Calculated minimum direct gaps for crystals of space group C2/m

This brief covers 14 crystals of space group C2/m. The minimum direct gaps in the table come from my PBE+D3(BJ) calculations in CP2K. I used structures that had already been relaxed with PBE. The mean atomic mass is not a calculated result. It follows directly from the formula.

| crystal | mean atomic mass (u) | minimum direct gap (eV) |
|---|---|---|
| AgAu3S2 | 127 | 0.52 |
| RbAu3S2 | 123 | 1.48 |
| Ag2IBr | 106 | 0.85 |
| Mg6ZnSnSe8 | 60 | 1.40 |
| Na4CuAuP2 | 52 | 0.47 |
| ZnGa4CdO8 | 42 | 0.72 |
| Ga2O3 | 37 | 1.93 |
| AlGaCu2O4 | 36 | 1.31 |
| Mg3Zn2O5 | 28 | 3.03 |
| Mg2As2O7 | 28 | 2.93 |
| Mg2ZnO3 | 27 | 3.07 |
| Mg3ZnO4 | 25 | 3.33 |
| Li2Al3AgO6 | 25 | 2.72 |
| Al2O3 | 20 | 4.75 |

Crystals with a higher mean atomic mass mostly have a smaller minimum direct gap, though not in every case. Compare RbAu3S2 with ZnGa4CdO8: RbAu3S2 has the higher mean atomic mass (123 u versus 42 u), but a minimum direct gap (1.48 eV) that is larger than that of ZnGa4CdO8 (0.72 eV). The largest minimum direct gap in the table belongs to Al2O3, at 4.75 eV, and the smallest to Na4CuAuP2, at 0.47 eV. For the 9 entries that contain oxygen, the mean minimum direct gap comes to 2.64 eV. For the others it is 0.94 eV.